### Crystals of two elements: maximum atomic spin moments

This section collects maximum atomic spin moments for 6 crystals of two elements. The values are results of WC calculations carried out with FLEUR MaX-R8.1. The geometries were taken from an earlier relaxation with rev-vdW-DF2. Only the mean atomic mass is not a calculated quantity here. It is fixed by the formula.

```
crystal           mean atomic mass (u)  max. spin moment of an atom (μB)
NiCl2 (R-3m)                      43.2                               1.5
FeCl2 (C2/m)                      42.2                               3.5
TiCl3 (R-3)                       38.6                               0.8
NiI2 (R-3m)                      104.2                               1.2
MnI2 (CdI2 type)                 102.9                               4.5
NiBr2 (R-3m)                      72.8                               1.4
```

In this table, the mean atomic mass and the maximum atomic spin moment show no clear relation to each other. NiI2 and MnI2 have nearly the same mean atomic mass (104.2 u and 102.9 u), but their maximum atomic spin moment differs clearly: 1.2 μB against 4.5 μB. Crystals that contain nickel, of which there are 3, show a mean maximum atomic spin moment of 1.4 μB, while the other crystals average 2.9 μB.